I calculated the density of states near the Fermi level, mean nearest-neighbour distance and work function of 6 films with (111) faces with LDA. The program used was VASP. The results are collected in the table.

```
crystal         crystal structure                     film  DOS within 0.2 eV of the Fermi level (states/eV per atom)  mean nearest-neighbour distance (Å)  work function (eV)
Au(111)                         –  12 Å, Au at the surface                                                        0.3                                 2.86               5.637
Ni(111)                       fcc                   17.8 Å                                                        1.7                                 2.41               5.502
Al9Co5Ag6(111)                  –  11 Å, Ag at the surface                                                        0.5                                 2.48               5.135
PtSn2(111)               fluorite                    7.6 Å                                                        0.5                                 2.75               4.479
W(111)                        bcc                   12.9 Å                                                        0.6                                 2.60               4.428
In2Au(111)                      –  11 Å, In at the surface                                                        0.4                                 2.80               4.383
```

Most crystals with a higher density of states near the Fermi level show a smaller mean nearest-neighbour distance. This does not have to hold for every pair. One exception can be seen when W(111) is compared with Al9Co5Ag6(111). W(111) has the higher density of states near the Fermi level, 0.6 states/eV per atom against 0.5 states/eV per atom. But its mean nearest-neighbour distance is larger, 2.60 Å against 2.48 Å. The highest density of states near the Fermi level in the table belongs to Ni(111) (1.7 states/eV per atom). The lowest density of states near the Fermi level belongs to Au(111) (0.3 states/eV per atom).